The band gap, electron affinity and ionisation energy in this table came from r2SCAN+rVV10 calculations run in VASP 6.6.1, one for each of the 6 sheets that contain lead. All the crystal structures had been relaxed beforehand with rev-vdW-DF2, and those were the structures the calculations used.

| crystal | form | band gap (eV) | electron affinity (eV) | ionisation energy (eV) |
|---|---|---|---|---|
| PbBr2 | 2 layers | 3.090 | 4.173 | 7.263 |
| PbBi2Te4 | parallel, Te over a deeper Te | 0.805 | 4.384 | 5.189 |
| PbSb2Te4 | 2 layers | 0.517 | 4.330 | 4.847 |
| PbO | 4 layers | 2.141 | 2.657 | 4.798 |
| GePbO2 | 2 layers | 2.279 | 2.473 | 4.752 |
| SnPbO2 | 2 layers | 1.589 | 2.801 | 4.391 |

There was a rough trend: a higher ionisation energy tended to come with a larger electron affinity. PbBr2 and PbBi2Te4 were among the cases that broke the trend. With 7.263 eV, PbBr2 had an ionisation energy that was higher than the 5.189 eV of PbBi2Te4, and still its electron affinity of 4.173 eV was smaller than the 4.384 eV of PbBi2Te4. We grouped together the 3 crystals that contain oxygen. Their ionisation energy averaged 4.647 eV, while the other crystals averaged 5.766 eV.